# Table of band gap and electron affinity, films that contain germanium

The table below lists the band gap and electron affinity of 9 films that contain germanium, calculated with HSE03 in VASP. The structures used here are those obtained from a relaxation with PBEsol.

```
crystal          crystal structure                    film  band gap (eV)  electron affinity (eV)
Si3Ge2Sn(11-20)               P3m1         4.0 Å, H-capped          2.580                   2.737
SiGe3(100)                   P-4m2         5.9 Å, H-capped          1.976                   2.975
MgGeN2(100)                 Pna2_1                   8.3 Å          2.292                   3.195
MgTi2GeO6(0001)                  –  9 Å, Ge at the surface          3.323                   3.365
SiGeN2O(100)                  P2_1                  19.2 Å          4.190                   3.404
GeSnTe2(010)                    Cm                   4.3 Å          0.761                   3.795
Ge2SnTe3(010)                   Cm                   8.5 Å          0.806                   3.881
GeSnTeSe(11-20)                R3m                   6.3 Å          0.551                   4.100
GeO2(100)                   rutile                   4.4 Å          4.075                   5.648
```

The band gap and the electron affinity do not appear to be related in any clear way here. GeO2(100) shows the largest electron affinity, 5.648 eV, whereas Si3Ge2Sn(11-20) shows the smallest, 2.737 eV.